### Data for crystals that contain aluminium: calculated Poisson's ratio, product of resistivity and mean free path and Drude plasma energy

We calculated the Poisson's ratio, product of resistivity and mean free path and Drude plasma energy of 7 crystals that contain aluminium with PBEsol. The calculations were run in VASP, and the results are collected in the table below.

```
crystal,structure,Poisson's ratio,resistivity × mean free path (×10⁻¹⁶ Ω m²),Drude plasma energy (eV)
AlNiCu2,F-43m,0.3848,6.7,7.9
LiAlAg2,Heusler,0.3098,8.6,8.4
Al5Ni,C2/m,0.3152,8.9,7.4
TiAl,P-3m1,0.2565,11.0,4.4
CaAl2,cubic Laves,0.1970,11.4,5.9
VAlC2,R-3m,0.2541,12.9,4.7
Ti3AlRu2,P4/mmm,0.3042,17.8,2.8
```

Broadly, the product of resistivity and mean free path moves against the Poisson's ratio: a higher Poisson's ratio mostly goes with a smaller product of resistivity and mean free path. One exception is Ti3AlRu2. Its Poisson's ratio is higher than that of CaAl2 (0.3042 against 0.1970), yet its product of resistivity and mean free path is larger (17.8 ×10⁻¹⁶ Ω m² against 11.4 ×10⁻¹⁶ Ω m²). Of the crystals listed, AlNiCu2 has the highest Poisson's ratio, at 0.3848, and CaAl2 has the lowest Poisson's ratio, at 0.1970. The Poisson's ratio hardly differs between LiAlAg2 and Ti3AlRu2, at 0.3098 and 0.3042. Their products of resistivity and mean free path, 8.6 ×10⁻¹⁶ Ω m² and 17.8 ×10⁻¹⁶ Ω m², differ clearly.